**Crystals of three elements: calculated effective electron mass and effective hole mass**

For 8 crystals of three elements, the effective electron mass and effective hole mass were determined by calculation. The method was TASK and the code was GPAW 26.7.0. The calculations employ structures relaxed in advance with PBEsol. Values of the mean atomic mass are derived from the formula rather than from the calculations.

\begin{tabular}{lrrrr}
\hline
crystal & structure & electron mass (mₑ) & mean atomic mass (u) & hole mass (mₑ) \\
\hline
Sc2AlN3 & I4/mmm & 0.28 & 26.5 & 0.405 \\
AlGaO3 & R3m & 0.35 & 28.9 & 0.891 \\
ScGaN2 & R-3m & 0.51 & 35.7 & 0.654 \\
MgZn2S3 & P3m1 & 0.26 & 41.9 & 0.554 \\
Zn4TeSe3 & P-43m & 0.17 & 78.3 & 0.311 \\
ZnPbSe2 & R3m & 0.50 & 107.6 & 0.525 \\
ZrCoBi & half-Heusler & 1.26 & 119.7 & 1.136 \\
Pb2SeS & P3m1 & 0.27 & 131.4 & 0.305 \\
\hline
\end{tabular}

In broad terms, the effective electron mass tends to be larger where the effective hole mass is larger. One exception is MgZn2S3 relative to Sc2AlN3. The effective hole mass is 0.554 mₑ for MgZn2S3 and 0.405 mₑ for Sc2AlN3, but the effective electron mass of MgZn2S3, 0.26 mₑ, is smaller than the 0.28 mₑ of Sc2AlN3. A mean effective hole mass of 0.380 mₑ is obtained for the 3 crystals that contain selenium, as opposed to 0.728 mₑ for the rest of the set.